Table of mean nearest-neighbour distance and density for crystals of three elements

Calculated mean nearest-neighbour distance and density for 12 crystals of three elements. Method: PBE+D3(BJ). Code: VASP. Mean atomic mass is not a calculated result. It follows from the formula.

| crystal | structure | mean atomic mass (u) | mean nearest-neighbour distance (Å) | density (g/cm³) |
|---|---|---|---|---|
| CuSn3O4 | Fmm2 | 60 | 2.061 | 5.9 |
| AlCuCl4 | P2/m | 39 | 2.348 | 3.1 |
| Hg2IO | C2/c | 136 | 2.392 | 8.7 |
| VSbS4 | P6_3/mmc | 50 | 2.507 | 4.3 |
| P6TeSe5 | P3m1 | 59 | 2.540 | 4.9 |
| HfPt3Se8 | P2/m | 116 | 2.544 | 9.0 |
| SnBi2S6 | R3 | 81 | 2.617 | 5.3 |
| MgIn2Se4 | spinel | 81 | 2.627 | 5.2 |
| Hf2TeSe3 | Cm | 120 | 2.694 | 7.8 |
| CdBrCl | Cm | 76 | 2.699 | 4.6 |
| Hf3SnTe8 | P-3m1 | 140 | 2.891 | 7.9 |
| Bi7AsTe4 | P3m1 | 171 | 3.071 | 8.8 |

For mean nearest-neighbour distance, Bi7AsTe4 is at the top with 3.071 Å and CuSn3O4 at the bottom with 2.061 Å. Trend: higher mean atomic mass, larger mean nearest-neighbour distance. It holds for most rows, not all. Hg2IO and CdBrCl go against this. Mean atomic mass: 136 u for Hg2IO, 76 u for CdBrCl. Mean nearest-neighbour distance: 2.392 Å for Hg2IO, 2.699 Å for CdBrCl. So Hg2IO has the higher mean atomic mass but the smaller mean nearest-neighbour distance. Similar mean atomic mass, different mean nearest-neighbour distance: CuSn3O4 (60 u, 2.061 Å) and P6TeSe5 (59 u, 2.540 Å).